# Computed shear modulus, elastic constant C11 and elastic constant C12 for crystals that contain magnesium

For this table we took 16 crystals that contain magnesium and ran PBEsol calculations in GPAW to get their shear modulus, elastic constant C11 and elastic constant C12.

| crystal | structure | shear modulus (GPa) | C11 (GPa) | C12 (GPa) |
|---|---|---|---|---|
| Li3Mg | Fm-3m | 6.7 | 21 | 18.1 |
| SrMg | CsCl type | 12.4 | 29 | 17.5 |
| KMgBi | P4/nmm | 13.6 | 51 | 6.9 |
| Mg2ZnCdTe4 | P-4m2 | 14.3 | 64 | 22.9 |
| Mg3Te2S | I-4m2 | 12.6 | 66 | 28.1 |
| MgHgTeSe | R3m | 13.6 | 69 | 36.0 |
| BaMgGe | half-Heusler | 8.6 | 73 | 14.4 |
| MgZn2SeS2 | I-4m2 | 25.8 | 111 | 33.7 |
| MgCu2SeS2 | I-4m2 | 15.7 | 112 | 49.8 |
| MgCuSn | half-Heusler | 39.3 | 123 | 47.4 |
| MgZn3Se4 | Pm-3m | 38.5 | 134 | 49.5 |
| MgTiNi2Bi2 | R3m | 53.4 | 169 | 64.2 |
| MgRu2 | cubic Laves | 36.0 | 198 | 170.2 |
| MgCdO2 | P4/mmm | 70.4 | 251 | 96.7 |
| LaMg2TaO6 | R-3 | 79.1 | 276 | 115.6 |
| MgCo3C | Pm-3m | 125.3 | 446 | 106.2 |

Looking down the elastic constant C12 column, MgRu2 came out on top with 170.2 GPa, while KMgBi was at the other end with 6.9 GPa. Crystals whose elastic constant C12 was higher usually had an elastic constant C11 that was higher as well, with some exceptions. Take Mg2ZnCdTe4 and BaMgGe. Mg2ZnCdTe4 had a higher elastic constant C12 (22.9 GPa vs. 14.4 GPa) but a lower elastic constant C11 (64 GPa vs. 73 GPa), which went against the trend.